## Elastic constant C33, mean nearest-neighbour distance and Young's modulus of crystals of three elements

This table collects elastic constant C33, mean nearest-neighbour distance and Young's modulus for 14 crystals of three elements, each calculated with PET-OMat-S in UPET.

| crystal | structure | C33 (GPa) | mean nearest-neighbour distance (Å) | Young's modulus (GPa) |
|---|---|---|---|---|
| In4AuSb5 | R3m | 59.65 | 2.8212 | 25.79 |
| Ga2Fe9Si | I4/mmm | 131.61 | 2.4542 | 146.62 |
| NbAl10Mo | R-3 | 229.17 | 2.7371 | 193.31 |
| AlNiPt | I4mm | 203.34 | 2.4998 | 169.10 |
| PdPtF6 | R-3 | 69.91 | 2.0029 | 46.35 |
| Pb5Te4S | I4/mmm | 94.95 | 3.1487 | 50.16 |
| ScZn3C2 | P6/mmm | 290.05 | 2.3372 | 53.23 |
| GePb3Se4 | P4/mmm | 114.79 | 2.9642 | 61.63 |
| MgCoO2 | R3m | 206.95 | 1.9934 | 114.35 |
| Al2Ni7Ge2 | P-6m2 | 280.34 | 2.3709 | 150.56 |
| MgCd4Te5 | I-4m2 | 44.22 | 2.8544 | 34.17 |
| InCu2Ag3 | P-6m2 | 140.25 | 2.7634 | 74.21 |
| Mn3Cu3Sn2 | P4mm | 148.36 | 2.7217 | 120.34 |
| Fe2Co3Pt | P-3m1 | 355.63 | 2.4527 | 181.50 |

The Young's modulus is highest for NbAl10Mo and lowest for In4AuSb5, at 193.31 GPa and 25.79 GPa respectively. On the whole, Young's modulus follows elastic constant C33: where the elastic constant C33 is higher, the Young's modulus tends to be higher. The trend does not hold for ScZn3C2 and Ga2Fe9Si. Although the elastic constant C33 of ScZn3C2 is higher (290.05 GPa versus 131.61 GPa), its Young's modulus is lower (53.23 GPa versus 146.62 GPa). Split by whether they contain aluminium, the crystals differ in mean Young's modulus: 170.99 GPa for those 3, 82.58 GPa for the others.